# Point defects in crystals that contain zirconium: maximum atomic spin moment and maximum gap near the Fermi level

The values of maximum atomic spin moment and maximum gap near the Fermi level in the table come from PBEsol calculations in GPAW 26.7.0 on 10 point defects in crystals that contain zirconium.

| crystal | crystal structure | defect | max. spin moment of an atom (μB) | max. gap near the Fermi level (eV) |
|---|---|---|---|---|
| ZrMn2SnO6 | R3 | Bi-doped, cell of 40 atoms | 4.22 | 0.64 |
| ZrMnO3 | R3c | Zr-on-Mn antisite, cell of 40 atoms | 4.16 | 0.98 |
| ZrGe3O8 | Pmmm | Ge vacancy (site 3 of 3), cell of 35 atoms | 0.45 | 1.12 |
| ZrSiO4 | I4_1/a | V-doped, cell of 24 atoms | 0.99 | 1.13 |
| Zr3Ge3N8 | R3 | Ge vacancy, cell of 27 atoms | 0.18 | 1.61 |
| ZrO2 | P4_2/nmc | Zr vacancy, −1.2% biaxial strain in the (001) plane, cell of 23 atoms | 0.40 | 3.21 |
| BaZrO3 | cubic perovskite | Ba vacancy, cell of 34 atoms | 0.08 | 3.29 |
| Zr3HfO8 | Amm2 | Nb-doped, cell of 24 atoms | 0.69 | 3.43 |
| ZrHfSi2O8 | I-4m2 | B-doped, cell of 36 atoms | 0.13 | 4.46 |
| Rb2Zr3OF12 | R-3m | Rb interstitial, cell of 37 atoms | 0.15 | 5.61 |

A larger maximum atomic spin moment tends to go with a smaller maximum gap near the Fermi level in this set. Nb-doped Zr3HfO8 and the Ge vacancy in Zr3Ge3N8 run against this tendency: Nb-doped Zr3HfO8 has the larger maximum atomic spin moment of the two (0.69 μB against 0.18 μB), yet its maximum gap near the Fermi level, 3.43 eV, is larger than that of the Ge vacancy in Zr3Ge3N8, 1.61 eV. The table places Bi-doped ZrMn2SnO6 at the top in maximum atomic spin moment, with 4.22 μB, and the Ba vacancy in BaZrO3 at the bottom, with 0.08 μB.